For 7 crystals with the wurtzite structure, the table gives the band gaps as calculated with revPBE in GPAW. All crystal structures were relaxed beforehand with PBE. Mean atomic masses are taken from the formulas, not from the calculations.

| crystal | band gap (eV) | mean atomic mass (u) |
|---|---|---|
| BN | 5.27 | 12.4 |
| SiC | 2.32 | 20.0 |
| GaN | 1.84 | 41.9 |
| GeC | 2.43 | 42.3 |
| BeTe | 2.91 | 68.3 |
| InP | 0.61 | 72.9 |
| WAs | 0.00 | 129.4 |

As a tendency, a lower mean atomic mass is found together with a larger band gap. One exception is BeTe, whose band gap (2.91 eV) is larger than that of SiC (2.32 eV) while its mean atomic mass (68.3 u) is higher than that of SiC (20.0 u). In the table, the largest band gap belongs to BN (5.27 eV) and the smallest band gap to WAs (0.00 eV).